**Lattice parameter a and density of crystals of space group F-43m that contain nitrogen**

The table below lists lattice parameter a and density for 12 crystals of space group F-43m that contain nitrogen, calculated with PBE in GPAW 26.7.0. Unlike the other columns, mean atomic mass follows from the formula and was not calculated.

```
crystal	a (Å)	mean atomic mass (u)	density (g/cm³)
Hf5SiN8	8.91	74	9.707
Ge5SnN8	8.47	42	6.502
Si4GePbN8	8.20	36	6.075
SiGe5N8	8.23	36	5.988
HfSi4GeN8	8.15	34	5.835
YFeNi4N8	8.28	35	5.747
Zr5SiN8	8.94	43	5.539
BaMgAgN	7.06	71	5.357
SrMgAgN	6.80	58	4.937
ZrSi4GeN8	8.15	28	4.762
TiSi4GeN8	8.03	25	4.427
CaMgAgN	6.57	47	4.371
```

Of all entries, Zr5SiN8 has the largest lattice parameter a, at 8.94 Å. CaMgAgN has the smallest, at 6.57 Å. There is a positive tendency between lattice parameter a and density. Where the lattice parameter a is larger, the density is mostly higher too. The tendency breaks for Zr5SiN8 and Si4GePbN8. Although the lattice parameter a of Zr5SiN8 (8.94 Å) is larger than that of Si4GePbN8 (8.20 Å), the density of Zr5SiN8 (5.539 g/cm³) is lower than that of Si4GePbN8 (6.075 g/cm³). Another case of this kind concerns ZrSi4GeN8 and BaMgAgN. Of the two, ZrSi4GeN8 has the larger lattice parameter a, 8.15 Å as opposed to 7.06 Å, whereas its density is lower: 4.762 g/cm³ against 5.357 g/cm³ for BaMgAgN. With lattice parameter a at 8.91 Å and 8.94 Å, Hf5SiN8 and Zr5SiN8 are almost equal there, yet their density differs: 9.707 g/cm³ against 5.539 g/cm³. 3 of the crystals contain magnesium. Their mean lattice parameter a is 6.81 Å, compared with 8.37 Å for the rest.